Computed Debye temperature and shear modulus across crystals of space group P-43m

Listed are 9 crystals of space group P-43m together with their Debye temperature and shear modulus. The numbers come from calculations with PBEsol, run in ABINIT. The mean atomic mass in the table is taken from the formula, not from the calculations.

| crystal | elastic Debye temperature (K) | mean atomic mass (u) | shear modulus (GPa) |
|---|---|---|---|
| Cs4SnS4 | 133 | 86.51 | 6.90 |
| Cu3SbTe4 | 210 | 102.85 | 23.52 |
| Al4Sb3As | 301 | 68.52 | 31.05 |
| CaZn3O4 | 349 | 37.53 | 28.63 |
| Hf3TiNi4Sn4 | 360 | 107.75 | 80.79 |
| Ga3BP4 | 506 | 42.98 | 64.47 |
| Al3BP4 | 610 | 26.96 | 58.17 |
| GaB3P4 | 779 | 28.26 | 110.94 |
| AlB3P4 | 833 | 22.91 | 102.31 |

Of all entries, AlB3P4 has the highest Debye temperature (833 K) and Cs4SnS4 has the lowest Debye temperature (133 K). Crystals with a higher shear modulus tend to have a higher Debye temperature as well, though the trend has exceptions. Hf3TiNi4Sn4 runs against this trend. Its shear modulus is higher than that of Al3BP4 (80.79 GPa against 58.17 GPa), yet its Debye temperature is lower (360 K against 610 K).